We calculated band gap and lattice parameter a for 15 crystals of space group I-42m that contain arsenic with r2SCAN, using GPAW 26.7.0, and put the results in the table below. The mean atomic mass follows directly from the chemical formula, so no calculation was needed for it.

| crystal | band gap (eV) | a (Å) | mean atomic mass (u) |
|---|---|---|---|
| Al4As3P | 1.726 | 5.63 | 45 |
| Al4SbAs2P | 1.550 | 5.76 | 51 |
| Ga3AlAs4 | 1.339 | 5.68 | 67 |
| B4Sb3As | 0.951 | 5.13 | 60 |
| Ga2CdSiAs4 | 0.797 | 5.79 | 72 |
| Ga2CdGeAs4 | 0.450 | 5.81 | 78 |
| In4As3P | 0.329 | 6.05 | 89 |
| BeCdSn2As4 | 0.307 | 5.90 | 82 |
| Ga2CdSnAs4 | 0.234 | 5.88 | 84 |
| In4SbAs2P | 0.225 | 6.16 | 95 |
| BeCdPb2As4 | 0.000 | 6.03 | 104 |
| In4AsPN2 | 0.000 | 5.50 | 74 |
| Au3AsSe4 | 0.000 | 5.92 | 123 |
| Al4AsPN2 | 0.000 | 4.97 | 30 |
| Ga2CdPbAs4 | 0.000 | 5.91 | 95 |

The range of lattice parameter a runs from 4.97 Å for Al4AsPN2 up to 6.16 Å for In4SbAs2P. There's a general trend here: the higher the mean atomic mass, the larger the lattice parameter a, more or less. In4AsPN2 and Al4SbAs2P don't follow the trend. The mean atomic mass of In4AsPN2 is 74 u, that of Al4SbAs2P 51 u, yet In4AsPN2 has the smaller lattice parameter a: 5.50 Å against 5.76 Å. In the series Ga2CdSiAs4 5.79 Å, Ga2CdGeAs4 5.81 Å, Ga2CdSnAs4 5.88 Å, Ga2CdPbAs4 5.91 Å, one element moves down its group, and lattice parameter a increases every time.

Keep in mind that some of these crystals exist only on paper, and calculations of this kind can't say whether every one of them can be made.